## Calculated transverse speed of sound, maximum zone-centre phonon frequency without LO shift, minimum optical phonon frequency and volume per atom of crystals of four elements

For 8 crystals of four elements we have calculated the transverse speed of sound, maximum zone-centre phonon frequency without LO shift, minimum optical phonon frequency and volume per atom with MACE-MPA-0, using MACE 0.3.16, and the results are collected in the following table.

| crystal | structure | transverse speed of sound (km/s) | max. phonon at Γ, no LO shift (cm⁻¹) | min. optical phonon at Γ (cm⁻¹) | volume per atom (Å³) |
|---|---|---|---|---|---|
| Sr2HfSiO6 | Fm-3m | 4.13 | 795.33 | 92.78 | 11.81 |
| Nb4WC2N3 | P-6m2 | 4.07 | 603.03 | 71.16 | 10.94 |
| HfTaNbN3 | Cm | 3.66 | 636.46 | 105.61 | 11.05 |
| CoNiSiGe | Pmn2_1 | 3.25 | 353.76 | 122.48 | 12.56 |
| HfTi2NbO8 | P2 | 2.58 | 638.77 | 67.51 | 12.89 |
| ZnCuPb2O6 | R3 | 1.95 | 496.11 | 93.88 | 12.54 |
| ZnAg2SiSe4 | I-4 | 1.61 | 359.93 | 21.80 | 24.93 |
| NiAg11Sn3Sb | Pm | 1.36 | 139.50 | 33.09 | 19.02 |

The volume per atom spans a range from 10.94 Å³ for Nb4WC2N3 up to 24.93 Å³ for ZnAg2SiSe4. Crystals with a larger volume per atom tend to have a lower transverse speed of sound, though the rule is not without exceptions. One departure from the rule is found in Sr2HfSiO6, whose volume per atom of 11.81 Å³ is larger than the 10.94 Å³ of Nb4WC2N3, while its transverse speed of sound of 4.13 km/s is higher than the 4.07 km/s of Nb4WC2N3. Taking the 3 crystals that contain niobium on their own, we find a mean volume per atom of 11.63 Å³. For the remaining crystals the mean is 16.17 Å³. In volume per atom, CoNiSiGe and ZnCuPb2O6 are almost alike, at 12.56 Å³ and 12.54 Å³. In transverse speed of sound they are not: CoNiSiGe has 3.25 km/s, ZnCuPb2O6 has 1.95 km/s. Whether all of these crystals can be made is not something a calculation of this kind can show, and some are known only on paper.